## Calculated band gap, shortest interatomic distance and c/a ratio for crystals that contain tin

For 6 crystals that contain tin, r2SCAN calculations in the unnamed plane-wave code yield the band gap, shortest interatomic distance and c/a ratio shown in the table.

```
crystal                band gap (eV)  shortest distance (Å)   c/a
SnO2 (rutile)                   1.77                   2.06  0.67
CoSn (P6/mmm)                   0.00                   2.58  0.80
ZnSnP2 (chalcopyrite)           1.25                   2.38  2.00
Cu2ZnSnS4 (I-4)                 0.47                   2.30  2.00
Cu2ZnSnSe4 (I-4)                0.08                   2.41  2.00
SnSe2 (rutile)                  0.00                   2.66  0.61
```

Crystals with a larger shortest interatomic distance mostly have a smaller band gap. The trend fails for ZnSnP2 against Cu2ZnSnS4: ZnSnP2 leads in shortest interatomic distance (2.38 Å against 2.30 Å), but its band gap is larger (1.25 eV against 0.47 eV).